Calculations with SevenNet-0 in SevenNet gave the formation energy and longitudinal speed of sound of the 11 crystals that contain aluminium listed here.

\begin{tabular}{lrrr}
\hline
crystal & structure & formation energy (eV/atom) & longitudinal speed of sound (km/s) \\
\hline
ScAlO3 & R3m & -3.2872 & 9.06 \\
AlHO2 & Pnma & -2.3468 & 9.57 \\
Al2GaInO6 & Pm & -2.3036 & 6.33 \\
Al2In3As5 & Imm2 & -0.3317 & 4.09 \\
TaNb2Al7Co2 & Cm & -0.3209 & 5.75 \\
Nb6AlSb & F4\_132 & -0.2332 & 5.74 \\
AlInBiAs & Pm & -0.1250 & 3.20 \\
Al2WMo3 & P2/m & -0.0754 & 4.92 \\
Al5CoCu3 & P2/m & -0.0342 & 5.16 \\
AlGaInSb3 & P1 & -0.0224 & 3.05 \\
Al2B3Sb5 & Imm2 & 0.2488 & 4.70 \\
\hline
\end{tabular}

As a tendency, the longitudinal speed of sound was lower for crystals with a higher formation energy. Al5CoCu3 and Al2In3As5 did not follow this tendency. Al5CoCu3 had the higher formation energy of the two (-0.0342 eV/atom against -0.3317 eV/atom), but its longitudinal speed of sound of 5.16 km/s was higher than the 4.09 km/s of Al2In3As5. The comparison of Al2B3Sb5 with AlInBiAs gave another exception. Al2B3Sb5 had the higher formation energy, at 0.2488 eV/atom against -0.1250 eV/atom, and yet its longitudinal speed of sound was higher, at 4.70 km/s against 3.20 km/s. The 3 crystals that contain oxygen had a mean longitudinal speed of sound of 8.32 km/s, the others one of 4.58 km/s. At 9.57 km/s, AlHO2 showed the highest longitudinal speed of sound of the table. AlGaInSb3 showed the lowest longitudinal speed of sound, at 3.05 km/s.

Some of these crystals exist only on paper, and calculations of this kind did not establish whether all of them can be made.